# Crystals of two elements, calculated bulk modulus, mean nearest-neighbour distance, density and density of states near the Fermi level

I calculated the bulk modulus, mean nearest-neighbour distance, density and density of states near the Fermi level for 8 crystals of two elements with r2SCAN+D4, using VASP 6.6.1, and list the results below.

| crystal | bulk modulus (GPa) | mean nearest-neighbour distance (Å) | density (g/cm³) | DOS within 0.2 eV of the Fermi level (states/eV per atom) |
|---|---|---|---|---|
| Al2Au (antifluorite) | 122.70 | 2.5923 | 7.8 | 0.29 |
| Ga2Au (antifluorite) | 88.91 | 2.6296 | 10.0 | 0.29 |
| GaS (rock salt) | 82.92 | 2.5952 | 4.8 | 0.40 |
| In2Au (antifluorite) | 72.63 | 2.8357 | 10.1 | 0.33 |
| LaBi (rock salt) | 51.69 | 3.3201 | 7.9 | 0.09 |
| GaBi (zinc blende) | 44.01 | 2.7388 | 7.3 | 0.06 |
| CaTl (CsCl type) | 37.54 | 3.3336 | 7.1 | 0.45 |
| CaCd (CsCl type) | 36.06 | 3.2941 | 4.6 | 0.59 |

Crystals with a larger mean nearest-neighbour distance mostly have a lower bulk modulus. The tendency does not hold for Ga2Au and GaS. Although Ga2Au has the larger mean nearest-neighbour distance, 2.6296 Å compared with 2.5952 Å, its bulk modulus of 88.91 GPa is higher than the 82.92 GPa of GaS.